**Calculated surface energy, minimum direct gap and ionisation energy for films with (010) faces**

The 15 films with (010) faces in this table are compared by surface energy, minimum direct gap and ionisation energy. The calculations used r2SCAN+D3(BJ)-ATM and were run in the unnamed code.

| crystal | crystal structure | film | surface energy (J/m²) | minimum direct gap (eV) | ionisation energy (eV) |
|---|---|---|---|---|---|
| SiGeO4(010) | P2_1/c | 10.9 Å | 1.4 | 3.83 | 8.81 |
| NbGaO4(010) | P2/c | 16.7 Å | 1.4 | 3.36 | 7.74 |
| BaZnF4(010) | Cmc2_1 | 14.6 Å | 0.4 | 5.44 | 7.56 |
| Al2SiGeO7(010) | Cm | 11.8 Å | 2.0 | 3.80 | 7.39 |
| LaTaO4(010) | P2/c | 11.3 Å | 0.8 | 4.48 | 7.04 |
| NbVO5(010) | Cm | 9.2 Å | 0.8 | 2.21 | 7.01 |
| Sc2TaNbO8(010) | Cmmm | 3.5 Å | 1.2 | 2.77 | 6.66 |
| In2O3(010) | Pbcn | 5.5 Å | 1.6 | 1.09 | 6.49 |
| TaNbO5(010) | P2_1/m | 9.6 Å | 1.0 | 2.62 | 6.45 |
| AlGa4InN6(010) | Cm | 4.9 Å | 2.1 | 1.60 | 5.90 |
| Mg3Cd2O5(010) | Immm | 6.7 Å | 1.0 | 2.26 | 5.21 |
| Cu2GeS3(010) | Cc | 17.0 Å | 0.6 | 0.70 | 5.14 |
| ScIn2Cu3O6(010) | C2/m | 4.9 Å | 1.3 | 0.97 | 4.54 |
| YScInN3(010) | Imm2 | 4.7 Å | 1.2 | 1.97 | 3.88 |
| TaNO(010) | P2_1/c | 10.1 Å | 3.6 | 0.92 | 3.17 |

With some exceptions, the crystals with higher ionisation energies are also those with larger minimum direct gaps. NbGaO4(010) and LaTaO4(010) run against this tendency. Although the ionisation energy of NbGaO4(010) is higher, 7.74 eV as against 7.04 eV, its minimum direct gap (3.36 eV) is smaller than that of LaTaO4(010) (4.48 eV). The ionisation energy hardly differs between LaTaO4(010) and NbVO5(010), 7.04 eV against 7.01 eV, whereas the minimum direct gap differs clearly, 4.48 eV against 2.21 eV.